**Density and mean nearest-neighbour distance across crystals of three elements**

Take 16 crystals of three elements. Their density and mean nearest-neighbour distance were worked out with PET-MAD-S 1.6+D3(BJ) in UPET, and that is what the table shows. Keep in mind that the mean atomic mass is fixed by the formula and isn't calculated.

```
crystal    structure  density (g/cm³)  mean nearest-neighbour distance (Å)  mean atomic mass (u)
CaPbI4          P2/m              5.1                                3.149                   126
LaScTe3         P3m1              4.8                                2.900                   113
MgHg3Te4       P-43m              6.8                                2.801                   142
ZnCd3Te4       P-43m              5.8                                2.710                   114
HgZnTe2          R3m              6.9                                2.680                   130
ZrHfSe4        P-3m1              6.4                                2.676                    98
Al3GaSb4       P-43m              4.6                                2.659                    80
SnPbP2           R3m              5.2                                2.558                    97
MoTeS          P-3m1              6.6                                2.521                    85
GaInS3           R32              4.7                                2.466                    56
MoSeS             Pm              5.9                                2.445                    69
Al3Ga2As5        R3m              4.4                                2.443                    60
HfTiS4           I-4              3.7                                2.283                    59
Cs2NiF6        Fm-3m              4.3                                2.085                    49
ZrTiO4         I-4m2              4.4                                1.978                    34
AlBN2         Pmn2_1              3.4                                1.630                    16
```

If you run down the column, CaPbI4 has the largest mean nearest-neighbour distance at 3.149 Å, and AlBN2 has the smallest at 1.630 Å. Looking across the table, a higher mean atomic mass tends to come with a larger mean nearest-neighbour distance. An exception is HgZnTe2: its mean atomic mass is higher than that of LaScTe3 (130 u against 113 u), yet its mean nearest-neighbour distance is smaller (2.680 Å against 2.900 Å).